### Computed densities of states near the Fermi level of crystals that contain silicon

Using GPAW 26.7.0 with LDA, the densities of states near the Fermi level were calculated for 9 crystals that contain silicon, and the table below presents them side by side. It should be kept in mind that the geometries come from a prior relaxation with r2SCAN. The mean atomic mass given in the table is not a result of the calculations but follows directly from the chemical formula.

| crystal | structure | mean atomic mass (u) | DOS within 0.2 eV of the Fermi level (states/eV per atom) |
|---|---|---|---|
| SiSn3Pb2 | Cm | 133.1 | 0.155 |
| Pd3PtSi2Ge2 | Pm | 89.5 | 0.249 |
| ZrHf2TiSi4 | Pm | 76.1 | 0.277 |
| TiTaMoSi6 | P2 | 54.8 | 0.328 |
| Zr2HfNiSi4 | Pm | 66.5 | 0.554 |
| HfTi3Si4 | Pmmm | 54.3 | 0.580 |
| TaVSi | P4/nmm | 86.7 | 0.803 |
| SiSe2 | Fd-3m | 62.0 | 0.867 |
| Co3Si | P6_3/mmc | 51.2 | 1.109 |

- Of all the crystals in the table, Co3Si has the highest density of states near the Fermi level, at 1.109 states/eV per atom, whereas SiSn3Pb2 has the lowest density of states near the Fermi level, at 0.155 states/eV per atom.
- The table suggests that the density of states near the Fermi level runs against the mean atomic mass, so that a higher mean atomic mass generally goes along with a lower density of states near the Fermi level.
- TaVSi and TiTaMoSi6 run against this tendency. TaVSi has the higher mean atomic mass (86.7 u against 54.8 u), while its density of states near the Fermi level of 0.803 states/eV per atom is higher than the 0.328 states/eV per atom of TiTaMoSi6.